Calculated volume per atom and band gap, crystals that contain bromine

Below are volume per atom and band gap for 12 crystals that contain bromine. All numbers come from our own r2SCAN+rVV10 calculations in the unnamed plane-wave code.

| crystal | structure | volume per atom (Å³) | band gap (eV) |
|---|---|---|---|
| BiBr3 | P2_1/c | 35.3 | 3.0 |
| MnBr2 | R-3m | 26.5 | 2.8 |
| CrBr3 | R-3 | 26.5 | 2.0 |
| HfBrN | Pmmn | 21.0 | 2.5 |
| Ba5Br8Cl2 | P4/n | 34.3 | 4.8 |
| CrSBr | Pmmn | 22.2 | 0.9 |
| Zn2AsBr | R3m | 24.8 | 0.0 |
| AlBr3 | C2/m | 26.9 | 4.1 |
| Sr3Fe2Br2O5 | I4/mmm | 16.5 | 0.0 |
| Ca5Br8Cl2 | P4/n | 27.0 | 4.8 |
| LiBiBr2Cl2 | Cmmm | 28.3 | 3.0 |
| SbBr3 | C2/m | 33.6 | 2.4 |

The table shows the band gap mostly following the volume per atom: larger volume per atom, larger band gap. BiBr3 and Ca5Br8Cl2 do not fit the tendency. With the larger volume per atom (35.3 Å³ against 27.0 Å³), BiBr3 still has the smaller band gap (3.0 eV against 4.8 eV). A close match in volume per atom (26.5 Å³ for MnBr2, 27.0 Å³ for Ca5Br8Cl2) goes with a clear difference in band gap (2.8 eV against 4.8 eV). The volume per atom is largest for BiBr3 (35.3 Å³) and smallest for Sr3Fe2Br2O5 (16.5 Å³).